## Ionisation energy, mean nearest-neighbour distance and minimum direct gap of films that contain cadmium

Below are 8 films that contain cadmium with their ionisation energy, mean nearest-neighbour distance and minimum direct gap. All values were calculated with LDA using Quantum ESPRESSO.

```
crystal           crystal structure    film  ionisation energy (eV)  mean nearest-neighbour distance (Å)  minimum direct gap (eV)
CdTe(110)               zinc blende  11.4 Å                   5.365                                 2.75                      1.2
Cd5Te4S(11-20)                  R3m   4.5 Å                   5.598                                 2.63                      1.9
ZnCd2Te2S(010)                 Imm2   4.3 Å                   5.142                                 2.50                      1.2
CdHgSeS(11-20)                 P3m1   8.4 Å                   5.874                                 2.49                      1.2
Cd2SeS(100)                  Pmn2_1   8.3 Å                   6.103                                 2.48                      1.6
MgZn3CdS5(11-20)                R3m   5.8 Å                   6.258                                 2.28                      2.4
CdSnO3(0001)                    R-3   9.9 Å                   6.729                                 2.07                      1.7
ZnCdO2(11-20)                   R3m  10.0 Å                   5.976                                 1.95                      0.7
```

Mean nearest-neighbour distance ranges from 1.95 Å for ZnCdO2(11-20) to 2.75 Å for CdTe(110). Where the ionisation energy is higher, the mean nearest-neighbour distance is mostly smaller. MgZn3CdS5(11-20) and ZnCdO2(11-20) do not fit. The ionisation energy is higher for MgZn3CdS5(11-20) (6.258 eV against 5.976 eV), while the mean nearest-neighbour distance of MgZn3CdS5(11-20) is larger (2.28 Å against 1.95 Å).